Each of the 14 point defects in crystals that contain yttrium below appears with its maximum shift of a host atom and outward shift of the neighbours, computed with MACE-MPA-0 in MACE 0.3.16.

```
crystal	crystal structure	defect	max. shift of a host atom (Å)	mean outward shift of neighbours (Å)
YScSi2O7	C2	O vacancy (site 3 of 4), cell of 32 atoms	0.37	-0.3
Y2TaNbO8	C2	Ta-on-Nb antisite, cell of 48 atoms	0.05	0.0
Y2ScInN4	R3m	Y-on-In antisite, cell of 32 atoms	0.05	0.0
YZnCuP2	P3m1	Cu vacancy, cell of 29 atoms	0.09	0.0
Y2O3	P-3m1	O vacancy (4-fold site), cell of 29 atoms	0.18	0.1
YSc5N6	P-3m1	N vacancy (site 2 of 3), cell of 35 atoms	0.15	0.1
Y2ScGaN4	R3m	Y vacancy (site 1 of 2), cell of 31 atoms	0.15	0.1
LaYH2O4	Pm	O vacancy (site 1 of 4), cell of 31 atoms	0.25	0.1
YZnAsO	P4/nmm	O vacancy, cell of 31 atoms	0.18	0.2
Y3Sc2AlN6	P3m1	N vacancy (site 1 of 6), cell of 35 atoms	0.27	0.2
YGa3Pt	I-4m2	Y-on-Pt antisite, cell of 25 atoms	0.20	0.2
YScO3	C2/m	Sc vacancy, cell of 29 atoms	1.03	0.3
LiYGa4	P-6m2	Y-on-Ga antisite (7-fold site), cell of 36 atoms	1.09	0.3
LaYNb2O8	C2	Nb vacancy (site 1 of 2), cell of 23 atoms	0.80	0.4
```

There is a tendency for the maximum shift of a host atom to be larger where the outward shift of the neighbours is larger. This does not hold for the N vacancy in YSc5N6 and the O vacancy in YScSi2O7. The outward shift of the neighbours of the N vacancy in YSc5N6 is larger (0.1 Å against -0.3 Å), while its maximum shift of a host atom is smaller (0.15 Å against 0.37 Å).